This table contains calculated values of the transverse speed of sound, Poisson's ratio, longitudinal speed of sound and estimated Vickers hardness for 13 crystals of space group Cm. The calculations were made with MACE-MPA-0+D3(BJ) in MACE 0.3.16.

| crystal | transverse speed of sound (km/s) | Poisson's ratio | longitudinal speed of sound (km/s) | estimated Vickers hardness (GPa) |
|---|---|---|---|---|
| In6SbAs4P | 2.0 | 0.33 | 4.0 | 3.3 |
| Ga2InSb2As | 2.0 | 0.31 | 3.8 | 3.4 |
| In6SbAs2P3 | 2.1 | 0.33 | 4.2 | 3.5 |
| AlGa3In2Sb6 | 2.1 | 0.30 | 3.9 | 3.5 |
| Ga2In4Sb3P3 | 2.1 | 0.32 | 4.1 | 3.5 |
| AlGa3In2Sb3As3 | 2.2 | 0.30 | 4.1 | 3.8 |
| Al6Sb5P | 2.6 | 0.31 | 4.9 | 4.1 |
| Ga5InAs5P | 2.5 | 0.30 | 4.8 | 4.9 |
| AlIn5P2N4 | 2.4 | 0.35 | 5.1 | 5.2 |
| Al5GaAs4P2 | 3.3 | 0.32 | 6.3 | 5.8 |
| Al6SbAs2P3 | 3.4 | 0.31 | 6.6 | 5.9 |
| Ga6SbAs2P3 | 2.8 | 0.28 | 5.1 | 5.9 |
| AlIn7N8 | 2.9 | 0.31 | 5.6 | 8.5 |

Where the transverse speed of sound is higher, the longitudinal speed of sound is usually higher too. An exception is AlGa3In2Sb3As3: its transverse speed of sound is higher than that of In6SbAs2P3 (2.2 km/s against 2.1 km/s), yet its longitudinal speed of sound is lower (4.1 km/s against 4.2 km/s). Crystals that contain indium, 9 in number, have a mean longitudinal speed of sound of 4.4 km/s. For the others the mean is 5.7 km/s.